For 9 point defects in crystals that contain oxygen, maximum atomic spin moment and maximum gap near the Fermi level were calculated with r2SCAN using the unnamed plane-wave code. The results are tabulated below. All structures had been relaxed with PBE before these calculations.

```
crystal,crystal structure,defect,max. spin moment of an atom (μB),max. gap near the Fermi level (eV)
La4Ti3O12,R-3,"Zr-doped, cell of 38 atoms",0.29,2.905
Al2O3,C2/m,12.5% Ge,0.17,2.398
ZrTiPb2O6,P4mm,"N-doped, cell of 40 atoms",0.55,1.505
TaNbO5,P2_1/m,"Ta vacancy, cell of 27 atoms",0.62,1.318
Al4Bi2O9,Pbam,"Al vacancy (6-fold site), cell of 29 atoms",0.51,2.421
Sc2O3,C2/m,"N-doped, cell of 30 atoms",0.62,1.996
MgCoO2,Pmn2_1,"Co-on-Mg antisite, cell of 32 atoms",2.46,0.864
YTaO4,P2/c,"Cl-doped, cell of 24 atoms",0.21,3.552
Mg3AlGaO6,R3m,"N-doped, cell of 44 atoms",0.59,1.680
```

Crystals with a larger maximum gap near the Fermi level mostly have a smaller maximum atomic spin moment. Zr-doped La4Ti3O12 departs from this. Its maximum gap near the Fermi level is larger than that of Al2O3 with 12.5% Ge (2.905 eV against 2.398 eV), yet its maximum atomic spin moment is larger (0.29 μB against 0.17 μB). A further deviation concerns N-doped Sc2O3 and N-doped ZrTiPb2O6. Although N-doped Sc2O3 has the larger maximum gap near the Fermi level (1.996 eV, compared with 1.505 eV for N-doped ZrTiPb2O6), its maximum atomic spin moment is larger, at 0.62 μB compared with 0.55 μB for N-doped ZrTiPb2O6.